# Table of mean nearest-neighbour distance and Fermi velocity for crystals of two elements

For this report I calculated the mean nearest-neighbour distance and Fermi velocity of 8 crystals of two elements with PBEsol, using GPAW, and the results are collected in the table.

| crystal | mean nearest-neighbour distance (Å) | mean Fermi velocity (×10⁵ m/s) |
|---|---|---|
| NaZn (CsCl type) | 3.0659 | 9.717 |
| CuTe (zinc blende) | 2.5040 | 6.473 |
| TeSe (zinc blende) | 2.8641 | 4.735 |
| Ta2V (Fmmm) | 2.6581 | 4.009 |
| TaN (zinc blende) | 2.0429 | 3.625 |
| NiRu3 (Immm) | 2.4376 | 3.445 |
| Co2Ir (CdI2 type) | 2.4826 | 3.235 |
| BiO2 (fluorite) | 2.3551 | 2.856 |

There is a rough trend in the table. The crystals with a higher Fermi velocity usually also have a larger mean nearest-neighbour distance. An example that breaks the pattern is TaN compared with Co2Ir. Its Fermi velocity (3.625 ×10⁵ m/s) is higher than that of Co2Ir (3.235 ×10⁵ m/s), and still its mean nearest-neighbour distance (2.0429 Å) is smaller than the 2.4826 Å of Co2Ir.